# Computed volume per atom and density of crystals of space group Pmmm

The table lists 15 crystals of space group Pmmm with their volume per atom and density. We calculated these values with PBE, using VASP 6.6.1.

| crystal | volume per atom (Å³) | density (g/cm³) |
|---|---|---|
| CsNa4Mg3 | 37.1 | 1.67 |
| In | 34.0 | 5.61 |
| GaSbTe2S | 33.2 | 4.78 |
| GaSb3 | 27.3 | 6.61 |
| Ho2O | 22.8 | 8.40 |
| NbBiF | 22.6 | 7.88 |
| Ge5Sn | 21.2 | 6.29 |
| Sc2As3Se3 | 21.0 | 5.46 |
| Hf3SnS4 | 19.2 | 8.44 |
| AlH2 | 17.8 | 0.90 |
| Mg2BeSeO2 | 15.1 | 3.10 |
| ZrB | 13.7 | 6.17 |
| Ta2O5 | 13.2 | 7.95 |
| TiHO | 8.8 | 4.06 |
| TaSiH4 | 7.7 | 7.68 |

- In this set, the volume per atom does not follow the density in any clear way.
- Mean atomic mass in u, divided by volume per atom in Å³ and multiplied by 1.6605, gives the density in g/cm³.
- The mean volume per atom is 11.4 Å³ over the 3 crystals that contain hydrogen. It is 23.4 Å³ over the remaining crystals.

The volumes here come from PBE, which usually overestimates them slightly. As a result, densities are slightly underestimated.